## Crystals of three elements, with calculated shear modulus, Poisson's ratio and maximum atomic spin moment

Using VASP and PBE, the shear modulus, Poisson's ratio and maximum atomic spin moment were calculated for 6 crystals of three elements. The results are tabulated below. Unlike the other columns, the mean atomic mass is obtained from the formula rather than from the calculations.

\begin{tabular}{lrrrrr}
\hline
crystal & structure & shear modulus (GPa) & mean atomic mass (u) & Poisson's ratio & max. spin moment of an atom (μB) \\
\hline
TiGa2Ag & Heusler & 14.57 & 74 & 0.42 & 0.728 \\
Ba3EuO4 & Pm-3m & 43.01 & 78 & 0.27 & 6.594 \\
BaEu3O4 & Pm-3m & 54.06 & 82 & 0.25 & 6.585 \\
InFe2Co & P4/mmm & 55.24 & 71 & 0.33 & 2.545 \\
Ni2AuIr & Pmmm & 73.65 & 127 & 0.33 & 0.321 \\
TaCrO4 & Cmmm & 102.19 & 49 & 0.29 & 2.782 \\
\hline
\end{tabular}

In this set of crystals, the maximum atomic spin moment shows no clear dependence on the shear modulus.